## Band gaps in a set of crystals with the antifluorite structure

Below are the band gaps of 10 crystals with the antifluorite structure. They were calculated with PBE. The program was GPAW 26.7.0. The geometries come from an earlier relaxation with PBEsol, a separate method. The mean atomic mass is fixed by the composition. It was not calculated.

| crystal | band gap (eV) | mean atomic mass (u) |
|---|---|---|
| Ga2Au | 0.000 | 112.14 |
| Ag2S | 0.000 | 82.60 |
| Cu2S | 0.000 | 53.05 |
| Cd2Pt | 0.000 | 139.97 |
| Mg2C | 0.880 | 20.21 |
| Na2Se | 2.111 | 41.65 |
| Li2Te | 3.307 | 47.16 |
| Li2Se | 3.523 | 30.95 |
| Li2S | 4.368 | 15.31 |
| Li2O | 5.368 | 9.96 |

Crystals with a higher mean atomic mass mostly have a smaller band gap. Li2Te and Mg2C go against this tendency. The mean atomic mass of Li2Te is higher, at 47.16 u against 20.21 u. Yet its band gap is larger, at 3.307 eV against 0.880 eV. 4 crystals in the table contain lithium. Their mean band gap is 4.142 eV. The mean for the other crystals is 0.499 eV.